Table of Young's modulus and elastic constant C11 for crystals that contain aluminium

The table covers 14 crystals that contain aluminium. Their Young's modulus and elastic constant C11 were not measured but calculated, using PET-OMAD-S as implemented in UPET.

\begin{tabular}{lrrr}
\hline
crystal & structure & Young's modulus (GPa) & C11 (GPa) \\
\hline
Al2InP3 & P3m1 & 94 & 131.36 \\
V2AlC & R-3m & 193 & 283.97 \\
Al3Co & P4/mmm & 107 & 239.20 \\
YSc3Al3N7 & R3m & 358 & 424.83 \\
AlGaAg2Se4 & I-4 & 39 & 73.87 \\
NaAlSi & P4/nmm & 55 & 77.44 \\
AlIn4BP6 & P3m1 & 76 & 101.09 \\
Al2Os & I4/mmm & 294 & 286.22 \\
La6MgAl & P4/mmm & 35 & 50.79 \\
Al2HgTe4 & I-4 & 44 & 41.95 \\
Al2InAsP2 & I-4m2 & 89 & 127.08 \\
ScAl2Ga3N6 & P3m1 & 222 & 309.57 \\
Li2AlPd & F-43m & 80 & 91.57 \\
Al4SiC2 & R-3m & 148 & 174.74 \\
\hline
\end{tabular}

In most pairs of crystals, the one with the higher elastic constant C11 also had the higher Young's modulus. Not every pair followed it. Al3Co had a higher elastic constant C11 than Al4SiC2 (239.20 GPa against 174.74 GPa), but a Young's modulus of 107 GPa, which was lower than the 148 GPa of Al4SiC2. YSc3Al3N7 came out with the highest Young's modulus (358 GPa), while La6MgAl had the lowest (35 GPa).

Some of the crystals listed here exist only on paper. The calculations did not establish whether each of them can be made.